Computed density, mean nearest-neighbour distance and maximum atomic spin moment for crystals that contain oxygen

For this table we took 15 crystals that contain oxygen and ran PBE calculations in VASP to get their density, mean nearest-neighbour distance and maximum atomic spin moment. We did not compute the mean atomic mass. We just read it off the chemical formula.

```
crystal        structure  density (g/cm³)  mean atomic mass (u)  mean nearest-neighbour distance (Å)  max. spin moment of an atom (μB)
Li2VCrO4            C2/m             4.24                 22.60                                 2.03                               2.6
VO2                 I4/m             3.77                 27.65                                 1.85                               1.0
NbV2MoO8            Pmmm             5.27                 34.89                                 1.98                               1.6
HfV3O8              Pmm2             5.06                 38.28                                 1.87                               1.2
ZnCuO2              P3m1             5.52                 40.23                                 1.97                               0.4
Sr2ZrMnO6         P4/mmm             5.39                 41.74                                 2.12                               2.7
Ru2PbAs2H2O10       C2/m             5.72                 42.42                                 1.65                               0.8
SrFeSnAsO6            R3             5.28                 43.31                                 2.00                               3.9
Ca2MnHgO4         P4/mmm             4.99                 49.96                                 2.19                               2.5
Ba2RuSnO6           C2/m             6.83                 59.04                                 2.19                               1.4
LaCrPO            P4/nmm             5.59                 59.47                                 2.36                               2.1
AlNiBi2O6         P4/mmm             9.01                 59.96                                 2.05                               0.2
Ba2TaCoO6         P4/mmm             7.45                 61.05                                 2.15                               2.4
Ba2NiWO6           Fm-3m             7.57                 61.32                                 2.15                               1.6
TbO            rock salt            10.03                 87.46                                 2.44                               5.6
```

As a tendency rather than a strict rule, the crystals with the larger mean nearest-neighbour distances also had the higher mean atomic masses. Li2VCrO4 and Ru2PbAs2H2O10 were among the cases that broke the trend. With 2.03 Å, Li2VCrO4 had a mean nearest-neighbour distance that was larger than the 1.65 Å of Ru2PbAs2H2O10, and still its mean atomic mass of 22.60 u was lower than the 42.42 u of Ru2PbAs2H2O10.